**Films that contain tin, with calculated surface energy and mean nearest-neighbour distance**

The table lists surface energy and mean nearest-neighbour distance for 15 films that contain tin. All values were calculated with PET-OMat-S in UPET.

| crystal | crystal structure | film | surface energy (J/m²) | mean nearest-neighbour distance (Å) |
|---|---|---|---|---|
| SnSiO4(100) | P-42_1m | 8.9 Å | 0.75 | 1.77 |
| SiSnC2(110) | I-42d | 5.0 Å | 2.04 | 1.84 |
| SnO2(100) | rutile | 11.9 Å | 1.11 | 2.07 |
| ZnSnN2(11-20) | P-6m2 | 5.4 Å | 0.96 | 2.07 |
| Zn2Ni3Sn2(001) | C2/m | 14.1 Å | 1.08 | 2.49 |
| ZnNiSn2(10-10) | P-3m1 | 10.8 Å | 0.73 | 2.56 |
| SnS(010) | Pnma | 8.1 Å | 0.29 | 2.57 |
| CuAuSnBi(11-20) | P3m1 | 4.4 Å | 0.47 | 2.62 |
| CuAgSn(100) | I4/mmm | 8.2 Å | 0.71 | 2.66 |
| CuAuSn2(010) | Imm2 | 16.0 Å | 0.87 | 2.67 |
| Cu2Sn3(0001) | P6_3/mmc | 6.3 Å | 0.61 | 2.68 |
| GeSn(100) | C2/m | 10.7 Å | 0.35 | 2.73 |
| Ti3Sn2Sb2(001) | C2/m | 10.7 Å | 0.54 | 2.78 |
| CuAg2Sn(100) | Pmmn | 9.2 Å | 0.64 | 2.82 |
| SnSe(110) | rock salt | 10.6 Å | 0.36 | 2.91 |

For surface energy, the top value is 2.04 J/m², for SiSnC2(110). The bottom value is 0.29 J/m², for SnS(010). There is a tendency here. Crystals with a higher surface energy usually have a smaller mean nearest-neighbour distance. CuAg2Sn(100) goes against this: its surface energy is higher than that of SnS(010) (0.64 J/m² against 0.29 J/m²), yet its mean nearest-neighbour distance is larger (2.82 Å against 2.57 Å). Zn2Ni3Sn2(001) and SnSiO4(100) do not follow the trend either. The surface energy of Zn2Ni3Sn2(001) (1.08 J/m²) is higher than that of SnSiO4(100) (0.75 J/m²), but the mean nearest-neighbour distance of Zn2Ni3Sn2(001) (2.49 Å) is larger than the mean nearest-neighbour distance of SnSiO4(100) (1.77 Å).